Calculated maximum shift of a host atom, maximum atomic spin moment and gap between filled and empty levels of point defects in crystals that contain oxygen

The table below lists the maximum shift of a host atom, maximum atomic spin moment and gap between filled and empty levels of 14 point defects in crystals that contain oxygen, calculated with PBEsol in Quantum ESPRESSO.

| crystal | crystal structure | defect | max. shift of a host atom (Å) | max. spin moment of an atom (μB) | gap between filled and empty levels (eV) |
|---|---|---|---|---|---|
| V2CrAuO7 | C2 | Cr interstitial, cell of 34 atoms | 1.34 | 2.4 | 0.00 |
| MnCO3 | R-3c | Mn vacancy, cell of 39 atoms | 0.32 | 4.1 | 0.00 |
| SiO2 | P2_1 | Si vacancy (site 1 of 2), cell of 35 atoms | 0.90 | 0.7 | 1.00 |
| Al2GaInO6 | Cm | Al vacancy (4-fold site), cell of 29 atoms | 0.59 | 0.5 | 0.04 |
| ZnIn4CdO8 | F-43m | In vacancy, cell of 27 atoms | 0.26 | 0.4 | 0.00 |
| CaMgO2 | R-3m | Mg vacancy, cell of 27 atoms | 0.21 | 0.2 | 0.00 |
| ZrTiMn2O6 | R3 | Mn-on-Ti antisite, cell of 40 atoms | 0.08 | 3.9 | 0.59 |
| BeSO4 | I-4 | F interstitial, cell of 31 atoms | 0.99 | 0.2 | 0.00 |
| Ba3TiMoO8 | R3m | Ba vacancy (6-fold site), cell of 25 atoms | 0.15 | 0.5 | 0.00 |
| Li2SiO3 | Cmc2_1 | Li-on-Si antisite, cell of 36 atoms | 0.31 | 0.8 | 0.00 |
| K2TaNbO6 | Fm-3m | Nb vacancy, cell of 39 atoms | 0.12 | 0.5 | 0.00 |
| HfO2 | P4_2/nmc | Hf vacancy, −3% biaxial strain in the (001) plane, cell of 23 atoms | 0.25 | 0.6 | 0.00 |
| BaSnO3 | cubic perovskite | Sn vacancy, cell of 34 atoms | 0.19 | 0.4 | 0.00 |
| InGaZnO4 | R3m | Zn vacancy, cell of 27 atoms | 0.18 | 0.4 | 0.00 |

There is no obvious connection between the maximum atomic spin moment and the maximum shift of a host atom of these crystals.